## Calculated longitudinal speed of sound, elastic constant C33 and density of crystals of space group P3m1

This table holds longitudinal speed of sound, elastic constant C33 and density for 10 crystals of space group P3m1. The calculations used PET-OMAD-S as implemented in UPET.

| crystal | longitudinal speed of sound (km/s) | C33 (GPa) | density (g/cm³) |
|---|---|---|---|
| Al2GaP3 | 6.87 | 156.76 | 2.946 |
| MgCdSe2 | 3.77 | 73.25 | 4.502 |
| BeCdSeS | 4.57 | 155.25 | 4.681 |
| MgZnCdSe3 | 3.97 | 89.76 | 4.763 |
| ZnCd2SeS2 | 4.12 | 110.28 | 5.021 |
| SiGe7Sn4 | 4.12 | 109.35 | 5.332 |
| AlGaIn4Sb6 | 3.64 | 86.97 | 5.457 |
| In3SbAs2 | 3.68 | 87.85 | 5.624 |
| Ga3In3As2N4 | 5.08 | 191.48 | 6.201 |
| HfWCN | 5.95 | 640.74 | 14.592 |

Crystals with a higher longitudinal speed of sound mostly have a higher elastic constant C33 as well. Al2GaP3 and Ga3In3As2N4 break the trend. With 6.87 km/s, the longitudinal speed of sound of Al2GaP3 is higher than the 5.08 km/s of Ga3In3As2N4. The elastic constant C33 of Al2GaP3 is lower, though: 156.76 GPa against 191.48 GPa. The highest longitudinal speed of sound is found for Al2GaP3 (6.87 km/s), the lowest longitudinal speed of sound for AlGaIn4Sb6 (3.64 km/s).